## Summary of computed substitution energy and maximum gap near the Fermi level for silver-doped crystals that contain tellurium

Listed below are the substitution energy and maximum gap near the Fermi level of 9 silver-doped crystals that contain tellurium, each computed at the PBEsol level with GPAW 26.7.0.

| crystal | crystal structure | defect | substitution energy (eV) | max. gap near the Fermi level (eV) |
|---|---|---|---|---|
| CdHg5Te6 | P1 | Ag-doped, cell of 24 atoms | 0.53 | 0.3 |
| Cd5TeSe4 | Imm2 | Ag-doped, cell of 30 atoms | 1.62 | 0.4 |
| MgCdTe2 | P-4m2 | Ag-doped, cell of 32 atoms | 2.25 | 1.2 |
| CdCu2SnTe4 | I-42m | Ag-doped, cell of 32 atoms | 0.10 | 0.3 |
| CdTe | I-4m2 | Ag-doped, +0.75% biaxial strain in the (001) plane, cell of 32 atoms | 1.16 | 0.5 |
| ZnCdTeSe | R3m | Ag-doped, cell of 28 atoms | 1.47 | 0.5 |
| PbSb2Te4 | – | Ag-doped, sheet, cell of 28 atoms | 1.08 | 0.7 |
| Zn6TeSeS4 | R3 | Ag-doped, cell of 24 atoms | 1.87 | 1.4 |
| Zn2TeSe | P3m1 | Ag-doped, cell of 36 atoms | 1.24 | 0.6 |

Among these crystals, the substitution energy reached its maximum of 2.25 eV for Ag-doped MgCdTe2 and its minimum of 0.10 eV for Ag-doped CdCu2SnTe4. The substitution energy tended to be higher where the maximum gap near the Fermi level was larger, with some exceptions. The trend was broken by Ag-doped PbSb2Te4 and Ag-doped Cd5TeSe4: although the maximum gap near the Fermi level was larger for Ag-doped PbSb2Te4 (0.7 eV) than for Ag-doped Cd5TeSe4 (0.4 eV), the substitution energy of Ag-doped PbSb2Te4 was lower, at 1.08 eV against 1.62 eV.